# Computed maximum atomic spin moment and gap between filled and empty levels of point defects in crystals that contain sulfur

Listed are 11 point defects in crystals that contain sulfur with their maximum atomic spin moment and gap between filled and empty levels, all calculated with PBE+D3(BJ) as implemented in Quantum ESPRESSO.

| crystal | crystal structure | defect | max. spin moment of an atom (μB) | gap between filled and empty levels (eV) |
|---|---|---|---|---|
| SbSI | Pnma | Se-doped, cell of 24 atoms | 0.330 | 0.00 |
| SnS2 | P6_3mc | P-doped, cell of 24 atoms | 0.291 | 0.00 |
| Sn3SeS5 | P3m1 | As-doped, cell of 36 atoms | 0.265 | 0.00 |
| SiS2 | Ibam | Sb-doped, cell of 36 atoms | 0.236 | 0.67 |
| BiSCl | Pnma | Sb-doped, cell of 24 atoms | 0.207 | 0.12 |
| SeS2 | C2 | Li interstitial, cell of 25 atoms | 0.188 | 0.14 |
| Sb2SeSI2 | Pmn2_1 | H interstitial, cell of 25 atoms | 0.188 | 0.00 |
| BiSbTe2S | Cm | Bi vacancy (next to 3 S and 3 Te), cell of 29 atoms | 0.177 | 0.00 |
| Sb2S3 | C2/m | S-on-Sb antisite (3-fold site), cell of 30 atoms | 0.171 | 0.19 |
| BeGeS3 | R3m | B-doped, cell of 35 atoms | 0.091 | 0.00 |
| AlPS4 | P222 | P vacancy (site 2 of 2), cell of 23 atoms | 0.090 | 0.02 |

Knowing the gap between filled and empty levels of a crystal here says little about its maximum atomic spin moment.